## Calculated maximum shift of a host atom, defect formation energy and gap between filled and empty levels for point defects in crystals that contain oxygen

Let's start with the table. It holds the maximum shift of a host atom, defect formation energy and gap between filled and empty levels of 11 point defects in crystals that contain oxygen, all computed with PBEsol in the unnamed code.

```
crystal      crystal structure                                      defect  max. shift of a host atom (Å)  defect formation energy (eV)  gap between filled and empty levels (eV)
Ba3MgTaNbO9               P3m1           Ba interstitial, cell of 31 atoms                           1.59                          7.64                                     0.000
MgZn7O8                   P3m1            H interstitial, cell of 49 atoms                           0.86                          1.11                                     0.000
ZrTiPb2O6                 Pmm2         Ti-on-Pb antisite, cell of 30 atoms                           0.75                         -1.21                                     0.061
Si3CO8                      C2   O vacancy (site 1 of 4), cell of 23 atoms                           0.50                          5.02                                     5.562
Ge2SnO6                     C2   O vacancy (site 3 of 3), cell of 35 atoms                           0.32                          3.15                                     2.452
Mn2O3                     Ia-3                 O vacancy, cell of 39 atoms                           0.24                          3.62                                     0.000
MgSiO3                     R3c         Si-on-Mg antisite, cell of 40 atoms                           0.19                          5.53                                     2.338
Ba3ZrHf2O9              P4/mmm  Ba vacancy (site 1 of 2), cell of 29 atoms                           0.11                          9.00                                     0.000
Ga4InCu3O8                Pmm2  Cu vacancy (site 1 of 3), cell of 31 atoms                           0.08                          1.03                                     0.000
BeO                   P4_2/mnm                 O vacancy, cell of 31 atoms                           0.06                          1.78                                     4.492
MgO                  rock salt                 O vacancy, cell of 53 atoms                           0.01                          1.25                                     2.470
```

The defect formation energy is highest for the Ba vacancy in Ba3ZrHf2O9 (9.00 eV) and lowest for the Ti-on-Pb antisite in ZrTiPb2O6 (-1.21 eV). Sorting by maximum shift of a host atom tells you little about the defect formation energy. The two don't follow each other in any obvious way in this set.

All defects here are neutral. Their energies assume that atoms are exchanged with the pure elements.